# Results for crystals that contain sulfur: band gap, volume per atom and density

The band gap, volume per atom and density of 11 crystals that contain sulfur were computed with r2SCAN. VASP 6.6.1 was used for all runs, and the table shows the results.

```
crystal,band gap (eV),volume per atom (Å³),density (g/cm³)
AlAgS2 (R-3m),2.14,19.6,4.22
Y4MgZnS8 (F-43m),1.61,24.1,3.45
ZrSnS4 (Pc),0.68,21.3,4.40
Ta3VS10 (Amm2),0.60,27.8,3.91
Cd2TeS (P6_3mc),0.46,30.1,5.30
Hf2Sn2TeS7 (Cm),0.22,24.7,5.30
KOs2S6 (Fd-3m),0.00,23.7,4.75
Hg4TeSe2S (Cm),0.00,30.1,7.72
Cd4SnSe3S2 (R-3m),0.00,22.7,6.35
Sn3PbS4 (R-3m),0.00,24.9,5.77
Au2Pd10SeS (I4/mmm),0.00,16.0,11.66
```

Crystals with a larger band gap mostly have a lower density. Cd2TeS and KOs2S6 go against this. Cd2TeS has a larger band gap (0.46 eV against 0.00 eV), yet its density is higher (5.30 g/cm³ against 4.75 g/cm³). The 3 crystals that contain selenium have a mean band gap of 0.00 eV. The others have a mean of 0.71 eV.